Calculated mean nearest-neighbour distance, minimum direct gap and density of crystals of space group Pm

Calculated values of mean nearest-neighbour distance, minimum direct gap and density are given below for 8 crystals of space group Pm. All calculations were performed with PBEsol in Quantum ESPRESSO.

```
crystal      mean nearest-neighbour distance (Å)  minimum direct gap (eV)  density (g/cm³)
Al2GaInAs3P                               2.4353                    0.995              4.4
Al2GaInSe6                                2.3976                    0.759              4.6
Mg2Cd3Hg3O8                               2.0701                    0.150              7.6
Na2TaNbO6                                 2.0363                    2.402              5.6
Zn6WTeN8                                  1.9639                    1.416              6.9
Hf2GeN4                                   1.9471                    1.300              7.8
ZrZnAl2N4                                 1.9241                    2.472              4.6
Sc3BN4                                    1.8323                    0.942              3.5
```

Within this set, the density and the minimum direct gap vary without a clear connection. The 3 crystals that contain aluminium have a mean density of 4.5 g/cm³, against 6.3 g/cm³ for the remaining crystals. Hf2GeN4 shows the highest density of the table and Sc3BN4 the lowest.

Whether all of these crystals can be made is not shown by calculations of this kind, and some exist only on paper.